**Table of minimum direct gaps for crystals that contain magnesium**

The minimum direct gaps of 9 crystals that contain magnesium are tabulated below. I obtained them from calculations with PBE+D3(BJ), carried out in GPAW. The crystal structures were relaxed beforehand with PBEsol. The mean atomic mass in the table is not a calculated result. It follows directly from the chemical formula.

```
crystal      structure  mean atomic mass (u)  minimum direct gap (eV)
MgZn2Te3         P-4m2                    90                    1.576
KMgSb           P6_3mc                    62                    0.651
Mg2Zn3CdO6        P3m1                    38                    0.422
MgZn4O5           P3m1                    37                    1.006
Mg4ZnSnO6         P2/m                    31                    1.338
MgAl3GaCdO8        R3m                    30                    3.197
Mg2SnH2O5         Imm2                    25                    2.468
Sr2MgH6          P-3m1                    23                    3.160
Mg6SO5            P2/m                    21                    2.074
```

Minimum direct gap and mean atomic mass broadly move in opposite directions. Most crystals with a larger minimum direct gap have a lower mean atomic mass. One exception is MgAl3GaCdO8: its minimum direct gap is larger than that of Mg6SO5 (3.197 eV against 2.074 eV), yet its mean atomic mass is higher (30 u against 21 u). MgAl3GaCdO8 has the largest minimum direct gap in the table, at 3.197 eV, and Mg2Zn3CdO6 the smallest minimum direct gap, at 0.422 eV.